For 13 crystals that contain rhodium, the density and volume per atom come from calculations with PBE in the unnamed code. The table collects them. The mean atomic mass comes from the formula, not from the calculations.

```
crystal,mean atomic mass (u),density (g/cm³),volume per atom (Å³)
Rh2H7 (P6/mmm),24,3.8,10.40
RhPbCl3 (cubic perovskite),83,4.0,34.54
ScIn3Rh (P6/mmm),98,5.9,27.81
Zr3RhMo (Pm-3m),95,6.5,24.00
RhH2 (rutile),35,7.7,7.54
Rh3Mo4 (Pm-3m),99,9.0,18.20
Fe2Rh (P6/mmm),72,9.8,12.13
Rh2O (P6_3/mmc),74,10.3,11.88
TlRh2 (cubic Laves),137,12.8,17.74
RhRe (P6/mmm),145,13.6,17.64
AuRh2 (cubic Laves),134,13.9,16.05
Cu5AgRhIr4Ru (P1),117,14.1,13.71
Rh4Ir (I4/m),121,14.2,14.12
```

The density and the mean atomic mass tend to rise together. A higher density usually comes with a higher mean atomic mass. Fe2Rh and ScIn3Rh go against this. Fe2Rh has a higher density (9.8 g/cm³ against 5.9 g/cm³), yet its mean atomic mass is lower (72 u against 98 u). ScIn3Rh is less dense than Fe2Rh, although its atoms are heavier. They take up more room. The volume per atom is 27.81 Å³ for ScIn3Rh and 12.13 Å³ for Fe2Rh. RhH2 and RhPbCl3 form one more exception. The density is higher for RhH2 (7.7 g/cm³) than for RhPbCl3 (4.0 g/cm³). The mean atomic mass, however, is lower for RhH2. It is 35 u, compared with 83 u for RhPbCl3. RhPbCl3 has heavier atoms than RhH2, yet a lower density. Its atoms take up more room (34.54 Å³ against 7.54 Å³ per atom). That accounts for the lower density. Rh4Ir has the highest density in the table, 14.2 g/cm³. Rh2H7 has the lowest, 3.8 g/cm³.